**Crystals of three elements, computed density, net spin moment per atom and volume per atom**

Calculated values of density, net spin moment per atom and volume per atom for 6 crystals of three elements follow. Method: LDA. Program: VASP 6.6.1. Mean atomic mass: from the formula, not computed.

```
crystal,structure,density (g/cm³),net moment per atom (μB),mean atomic mass (u),volume per atom (Å³)
Co3Ag3Sn2,R3m,9.567,0.435,92.23,16.0
ScGa6Fe6,Immm,7.983,0.719,61.41,12.8
TiMnCo2,Heusler,8.015,1.175,55.17,11.4
CaMnO3,P6_3/mmc,4.537,0.592,28.60,10.5
CsCeO2,P4/mmm,5.968,0.061,76.26,21.2
FeCo2Cu,P4/mmm,9.454,1.375,59.31,10.4
```

Of all entries, CsCeO2 shows the largest volume per atom (21.2 Å³) and FeCo2Cu the smallest volume per atom (10.4 Å³). In most cases, the net spin moment per atom is smaller where the volume per atom is larger.

ScGa6Fe6 has a larger volume per atom than CaMnO3 (12.8 Å³ against 10.5 Å³). Its net spin moment per atom is nevertheless larger: 0.719 μB against 0.592 μB. CaMnO3 and FeCo2Cu have nearly the same volume per atom (10.5 Å³ and 10.4 Å³) but clearly different net spin moment per atom (0.592 μB and 1.375 μB). Calculated volumes at LDA are usually a little below measured ones, so densities come out a little high.